**Crystals that contain titanium: calculated volume per atom and band gap**

This table gives the volume per atom and band gap of 7 crystals that contain titanium. Every value was computed with PBEsol using ABINIT.

| crystal | volume per atom (Å³) | band gap (eV) |
|---|---|---|
| Hf3TiO8 (Immm) | 11.82 | 2.7 |
| TiSnPb2O6 (R3m) | 12.97 | 2.6 |
| Mg2TiGeO6 (R3) | 9.94 | 3.1 |
| HfTiSi2O8 (I-4m2) | 10.18 | 2.7 |
| TiTa3N4 (P-6m2) | 10.38 | 0.0 |
| TiNbAlC (P-3m1) | 14.01 | 0.0 |
| TiAgPt2 (P4/mmm) | 15.33 | 0.0 |

As a rule, though not always, the entries with a larger volume per atom show a smaller band gap. For TiSnPb2O6 (volume per atom 12.97 Å³, band gap 2.6 eV) and TiTa3N4 (volume per atom 10.38 Å³, band gap 0.0 eV), the tendency fails: the larger volume per atom belongs to TiSnPb2O6, yet its band gap is larger. Similar volume per atom need not mean similar band gap: HfTiSi2O8 (10.18 Å³, 2.7 eV) and TiTa3N4 (10.38 Å³, 0.0 eV) show this. At 15.33 Å³, the volume per atom of TiAgPt2 is the largest listed. Mg2TiGeO6 sits at the other end with 9.94 Å³. Of the entries, 4 contain oxygen. Their mean volume per atom is 11.23 Å³, against 13.24 Å³ for the remainder.

Not all of these crystals need be makeable, and calculations of this kind do not decide that. Some exist only on paper.